# Computed values of band gap, volume per atom and formation energy for crystals of space group I4mm that contain oxygen

For 7 crystals of space group I4mm that contain oxygen, the band gap, volume per atom and formation energy were calculated with PBEsol, using the unnamed plane-wave code, and the results are collected in the following table.

```
crystal,band gap (eV),volume per atom (Å³),formation energy (eV/atom)
SrMnOsO4,0.00,12.61,-1.417
K2TaNbO6,1.82,12.72,-2.667
HfTiGe2O6,1.49,13.00,-2.277
HfTiPb2O6,2.25,13.17,-2.466
HfTiSn2O6,1.45,13.29,-2.424
BaSrIrO4,0.00,14.23,-2.011
La4SnPb3O4,0.00,23.30,-2.192
```

- The band gap and the formation energy are seen to move in opposite directions in most cases, so that crystals with a larger band gap tend to show a lower formation energy.
- The trend does not hold for HfTiGe2O6 and HfTiSn2O6: although HfTiGe2O6 has the larger band gap of the two (1.49 eV against 1.45 eV), its formation energy of -2.277 eV/atom is higher than the -2.424 eV/atom of HfTiSn2O6.
- If one element is taken down its group as in HfTiGe2O6 1.49 eV, HfTiSn2O6 1.45 eV, HfTiPb2O6 2.25 eV, the band gap is found to go up and down rather than in a single direction.
- A mean band gap of 1.73 eV is obtained for the 3 crystals that contain titanium, and one of 0.46 eV for the rest.